### Band gaps of crystals of space group I4/mmm that contain fluorine

For 10 crystals of space group I4/mmm that contain fluorine, the band gaps shown below come from calculations with HSE06, run in the unnamed plane-wave code. Before these calculations, the crystal structures had been relaxed with PBEsol. No calculation was needed for the mean atomic mass, which the formula determines.

```
crystal,mean atomic mass (u),band gap (eV)
NaLi4F5,14.6,10.241
K2Na3F5,24.2,8.017
K2MnF4,29.9,4.759
In2NiF4,52.0,3.232
Tl2Pb3O5F2,95.7,1.370
In2Pb3O5F2,80.8,3.076
Al2TlAgF8,43.2,4.403
Au2Pb3O5F2,94.5,0.000
Li4AgF5,23.1,2.301
Sc2Pb3O5F2,69.1,3.428
```

Where the band gap is larger, the mean atomic mass is mostly lower. The tendency has exceptions, among them Al2TlAgF8 and Li4AgF5. Although the band gap of Al2TlAgF8 is larger, at 4.403 eV against 2.301 eV, its mean atomic mass is higher: 43.2 u against 23.1 u. Looking at band gap alone, NaLi4F5 leads with 10.241 eV, and Au2Pb3O5F2 trails with 0.000 eV. The 4 crystals that contain lead have a mean band gap of 1.969 eV, the others one of 5.492 eV.